Here we compare 9 crystals of space group Pm-3n in terms of their density and volume per atom. The values were computed with PBE, using the unnamed code. It should be kept in mind that the mean atomic mass follows from the formula alone and is not a computed result.

| crystal | mean atomic mass (u) | density (g/cm³) | volume per atom (Å³) |
|---|---|---|---|
| Pd | 106.4 | 11.21 | 15.76 |
| Cu | 63.5 | 8.59 | 12.28 |
| Nb | 92.9 | 8.31 | 18.57 |
| Zr | 91.2 | 6.56 | 23.09 |
| GaN | 41.9 | 4.82 | 14.41 |
| Ba | 137.3 | 3.53 | 64.53 |
| BN | 12.4 | 2.83 | 7.29 |
| C | 12.0 | 2.74 | 7.28 |
| AlN | 20.5 | 2.63 | 12.92 |

In this set, no crystal exceeds Pd in density (11.21 g/cm³), and none falls below AlN (2.63 g/cm³). Crystals with a higher mean atomic mass mostly show a higher density too, even if a few do not follow this pattern. One exception is Ba: its mean atomic mass of 137.3 u is higher than that of Cu (63.5 u), but its density, 3.53 g/cm³, is lower than the 8.59 g/cm³ of Cu. The atoms of Ba are heavier than those of Cu, yet Ba is the less dense crystal. This is because each atom of Ba occupies 64.53 Å³, while in Cu it occupies 12.28 Å³. Averaged over the 3 crystals that contain nitrogen, the density is 3.43 g/cm³, compared with 6.82 g/cm³ for the remaining ones.

As a rule, PBE slightly overestimates volumes, which makes the calculated densities slightly too low.